Calculated values (PBE, Quantum ESPRESSO) of the maximum zone-centre phonon frequency without LO shift, lattice parameter a and density for 6 crystals with the rock-salt structure that contain tin follow. No calculation lies behind the mean atomic mass. The formula fixes it.

| crystal | mean atomic mass (u) | max. phonon at Γ, no LO shift (cm⁻¹) | a (Å) | density (g/cm³) |
|---|---|---|---|---|
| SnSb | 120 | 74.1 | 6.180 | 6.8 |
| GeSn | 96 | 125.8 | 5.812 | 6.5 |
| SnAs | 97 | 81.0 | 5.801 | 6.6 |
| SiSn | 73 | 182.6 | 5.656 | 5.4 |
| SnP | 75 | 117.5 | 5.589 | 5.7 |
| SnC | 65 | 233.2 | 4.799 | 7.9 |

Where the maximum zone-centre phonon frequency without LO shift is higher, the mean atomic mass is mostly lower. GeSn goes against this: its maximum zone-centre phonon frequency without LO shift is higher than that of SnP (125.8 cm⁻¹ against 117.5 cm⁻¹), yet its mean atomic mass is higher (96 u against 75 u).

Calculations with PBE usually overestimate volumes slightly. The densities are therefore slightly too low.